The distance to the site's neighbours, density of states near the Fermi level and change in volume per atom of point defects in crystals that contain palladium, as calculated

Below are the distance to the site's neighbours, density of states near the Fermi level and change in volume per atom of 13 point defects in crystals that contain palladium, all calculated with PBEsol in the unnamed code.

| crystal | crystal structure | defect | mean distance to neighbours (Å) | DOS within 0.4 eV of the Fermi level (states/eV per atom) | change in volume (%) |
|---|---|---|---|---|---|
| PdGe | Pnma | 25% Si | 2.6055 | 0.284 | −2.002 |
| TiPd3 | P6_3/mmc | 8.33% Au | 2.7592 | 0.656 | 1.197 |
| Ni4PdPt2 | R3m | 25% Al | 2.5980 | 1.248 | 2.845 |
| LaPd2Sb2 | P4/nmm | 6.25% Ge | 2.4891 | 0.415 | −0.843 |
| PdPtGe | Pm | In-doped, cell of 27 atoms | 2.7296 | 0.263 | 1.427 |
| ThAl8Pd4 | I4/mmm | Fe-doped, cell of 26 atoms | 2.5959 | 0.391 | −1.468 |
| Ti2Pd | I4/mmm | 11.1% Pt | 2.7072 | 0.757 | −0.055 |
| PdSe2 | Pa-3 | Ni-doped, cell of 24 atoms | 2.4401 | 0.581 | −2.091 |
| NiPdGe | P4/nmm | 25% Fe | 2.5938 | 0.513 | 0.218 |
| PdTe | NiAs type | 12.5% Bi | 3.0717 | 0.532 | 7.587 |
| Sr2InPd2 | C2/c | 12.5% Pb | 2.8097 | 0.469 | 0.322 |
| NiPdSi2 | Pmn2_1 | Co-doped, cell of 32 atoms | 2.4851 | 0.285 | −1.505 |
| Pd | fcc | 12.5% Re | 2.7341 | 1.308 | −0.655 |

On the whole, the change in volume per atom rises with the distance to the site's neighbours in this table. Pd with 12.5% Re and Ni4PdPt2 with 25% Al go the other way. The distance to the site's neighbours is 2.7341 Å for Pd with 12.5% Re and 2.5980 Å for Ni4PdPt2 with 25% Al, so larger for Pd with 12.5% Re, but the change in volume per atom of Pd with 12.5% Re is smaller, −0.655 % against 2.845 %.

Likewise, PdGe with 25% Si has a larger distance to the site's neighbours than LaPd2Sb2 with 6.25% Ge, 2.6055 Å against 2.4891 Å, but a smaller change in volume per atom, −2.002 % against −0.843 %. With 2.5980 Å for Ni4PdPt2 with 25% Al and 2.5959 Å for Fe-doped ThAl8Pd4, the distance to the site's neighbours is close, but the change in volume per atom comes out at 2.845 % and −1.468 % respectively. The largest distance to the site's neighbours belongs to PdTe with 12.5% Bi (3.0717 Å), while Ni-doped PdSe2 has the smallest (2.4401 Å).